# Listing of volumes per atom for crystals of space group Pm-3m

The table lists volumes per atom for 14 crystals of space group Pm-3m, calculated with CHGNet 0.3.0 in the chgnet package. The formula alone fixes the mean atomic mass, so no calculation enters that column.

| crystal | volume per atom (Å³) | mean atomic mass (u) |
|---|---|---|
| Pb4Se3S | 29.31 | 137.2 |
| La3InN | 27.36 | 109.1 |
| BaB6 | 11.14 | 28.9 |
| S | 16.83 | 32.1 |
| Sn | 31.15 | 118.7 |
| CaB6 | 10.10 | 15.0 |
| Hf3TiN4 | 11.22 | 79.9 |
| Ga3AlN4 | 9.52 | 36.5 |
| Mg3CdF8 | 11.40 | 28.1 |
| Sn4Se3S | 27.14 | 93.0 |
| LaB6 | 10.27 | 29.1 |
| SrB6 | 10.55 | 21.8 |
| Sb | 30.23 | 121.8 |
| GaAl3N4 | 8.80 | 25.8 |

The largest volume per atom belongs to Sn (31.15 Å³), the smallest to GaAl3N4 (8.80 Å³). Sorting by volume per atom roughly sorts by mean atomic mass too: the larger the volume per atom, the higher the mean atomic mass, on the whole. Exceptions exist, among them Mg3CdF8 and Ga3AlN4. The volume per atom of Mg3CdF8 is larger (11.40 Å³ versus 9.52 Å³), while its mean atomic mass is lower (28.1 u versus 36.5 u). S and Hf3TiN4 likewise go against the tendency. The volume per atom of S is larger (16.83 Å³ against 11.22 Å³), while its mean atomic mass is lower (32.1 u against 79.9 u for Hf3TiN4).